Below are the mean nearest-neighbour distance, formation energy and density of 10 crystals of space group Pmm2. They were calculated, not measured. The method was PBE, and the program was GPAW. The column of mean atomic mass was not calculated. It is derived from each formula.

| crystal | mean nearest-neighbour distance (Å) | formation energy (eV/atom) | mean atomic mass (u) | density (g/cm³) |
|---|---|---|---|---|
| Si5Ge2PbC4 | 2.0845 | 0.44 | 45.1 | 4.997 |
| W2SiGe | 2.5439 | 0.08 | 117.1 | 12.454 |
| NiCu2Pt | 2.5622 | -0.05 | 95.2 | 12.385 |
| ZrCo6Mo | 2.4859 | -0.08 | 67.6 | 9.085 |
| Ge2Pb2Te2SeS | 2.8446 | -0.25 | 115.7 | 6.575 |
| MnIrB4 | 1.9014 | -0.26 | 48.4 | 9.311 |
| GaCuSeS | 2.3530 | -0.52 | 61.1 | 4.818 |
| Sc2GeTe2Se2 | 2.7564 | -0.97 | 82.2 | 5.095 |
| TiMoN2 | 2.1494 | -1.05 | 43.0 | 7.225 |
| Ta2O5 | 1.9505 | -2.77 | 63.1 | 8.210 |

The table shows a tendency. A higher mean atomic mass usually comes with a larger mean nearest-neighbour distance. An exception appears with W2SiGe and Sc2GeTe2Se2. With 117.1 u, W2SiGe has the higher mean atomic mass, while Sc2GeTe2Se2 has 82.2 u. The mean nearest-neighbour distance of W2SiGe, 2.5439 Å, is smaller than the 2.7564 Å of Sc2GeTe2Se2. Sorted by mean nearest-neighbour distance, the table starts with MnIrB4 at 1.9014 Å. It ends with Ge2Pb2Te2SeS at 2.8446 Å.

Known property of PBE: slightly too large volumes. Consequence: slightly too low densities.